## Computed band gap and mean nearest-neighbour distance across crystals of space group I-4

For 6 crystals of space group I-4, the band gap and mean nearest-neighbour distance were calculated with AM05 using Quantum ESPRESSO, and the results are collected in the following table. No calculation is needed for the mean atomic mass, which is given by the formula. It is common for AM05 to give band gaps smaller than those measured.

| crystal | mean atomic mass (u) | band gap (eV) | mean nearest-neighbour distance (Å) |
|---|---|---|---|
| In2CdTe4 | 121.8 | 0.90 | 2.8138 |
| ZrZnCuAgSe4 | 80.5 | 0.83 | 2.4459 |
| In2CdSe4 | 94.0 | 1.02 | 2.6104 |
| YPS4 | 41.4 | 1.56 | 2.1700 |
| InPS4 | 45.7 | 2.40 | 2.1286 |
| SrMgMoPbO6 | 51.1 | 2.12 | 2.0689 |

A tendency can be seen for the mean nearest-neighbour distance to be larger in crystals whose mean atomic mass is higher. An exception to the tendency is found in SrMgMoPbO6 and YPS4, where the mean atomic mass is higher for SrMgMoPbO6 (51.1 u versus 41.4 u) while the mean nearest-neighbour distance of SrMgMoPbO6 is smaller (2.0689 Å versus 2.1700 Å). Among these crystals, the largest mean nearest-neighbour distance belongs to In2CdTe4 (2.8138 Å) and the smallest mean nearest-neighbour distance to SrMgMoPbO6 (2.0689 Å).